All values in the table are calculated. They cover the net spin moment per atom and volume per atom of 8 crystals of space group P-3m1 and come from r2SCAN runs in VASP.

```
crystal       net moment per atom (μB)  volume per atom (Å³)
Fe3Co2Pt                          2.26                  12.4
Fe3Co2Ni                          2.24                  11.4
Fe3Co2Pd                          2.20                  12.3
Fe3Co4Ni2Sn3                      1.34                  13.3
Fe3Co4Ni2Si3                      1.29                  11.0
Co2NiCu3                          0.66                  11.3
HfCrN2                            0.62                  10.6
Ta2CrC3                           0.35                  10.5
```

The largest net spin moment per atom belongs to Fe3Co2Pt (2.26 μB), the smallest net spin moment per atom to Ta2CrC3 (0.35 μB). The net spin moment per atom generally follows the volume per atom: where one is larger, the other is usually larger. Compare Fe3Co4Ni2Sn3 and Fe3Co2Ni: 13.3 Å³ against 11.4 Å³ for the volume per atom, but 1.34 μB against 2.24 μB for the net spin moment per atom, so the net spin moment per atom of Fe3Co4Ni2Sn3 is smaller despite its larger volume per atom. The mean net spin moment per atom is 1.87 μB for the 5 crystals that contain iron and 0.54 μB for the others. Down the group the net spin moment per atom goes up and down: Fe3Co2Ni 2.24 μB, Fe3Co2Pd 2.20 μB, Fe3Co2Pt 2.26 μB.